Crystals that contain cadmium and their band gap, effective electron mass and mean nearest-neighbour distance

Listed here are 15 crystals that contain cadmium with their band gap, effective electron mass and mean nearest-neighbour distance. All values were calculated with PBEsol+D3(BJ) in SIESTA.

```
crystal	band gap (eV)	electron mass (mₑ)	mean nearest-neighbour distance (Å)
KCdF3 (cubic perovskite)	3.0	0.4	2.3618
CdCO3 (R-3c)	2.9	0.6	1.4965
RbCdF3 (cubic perovskite)	3.1	0.4	2.3734
Mg2ZnCdO4 (P3m1)	0.9	0.2	1.9892
Mg6Cd2SeS7 (Cm)	2.4	0.2	2.4557
ZnCd4Se5 (I-4m2)	0.8	0.1	2.5763
ZnCdC2O6 (R-3)	3.4	0.7	1.4775
Cd2BrCl3 (P-6m2)	0.8	0.2	2.5481
ZnCdS2O8 (Amm2)	3.2	0.4	1.6069
Cd3HgSe2S2 (Pmm2)	0.5	0.1	2.5421
Cd3BrCl3F2 (Fmm2)	2.6	0.3	2.3512
CdPbTe2 (P3m1)	0.6	0.3	2.8606
NaCdHBr2 (Pmmm)	1.5	0.4	2.4982
MgCdH4O4 (C2/m)	2.4	0.3	1.2259
NaCdF3 (cubic perovskite)	2.6	0.5	2.3498
```

The band gap ranges from 0.5 eV for Cd3HgSe2S2 to 3.4 eV for ZnCdC2O6. Where the effective electron mass is larger, the band gap is in most cases larger too. One case against the tendency: NaCdHBr2, with a larger effective electron mass than Cd3BrCl3F2 (0.4 mₑ against 0.3 mₑ), has a band gap of 1.5 eV, which is smaller than the 2.6 eV of Cd3BrCl3F2. Replacing one element by the next heavier member of its group raises the band gap each time: NaCdF3 2.6 eV, KCdF3 3.0 eV, RbCdF3 3.1 eV. Taking only the 4 crystals that contain fluorine, the mean band gap comes to 2.8 eV. The remaining crystals give 1.8 eV.

With PBEsol+D3(BJ), calculated band gaps tend to fall below the measured values.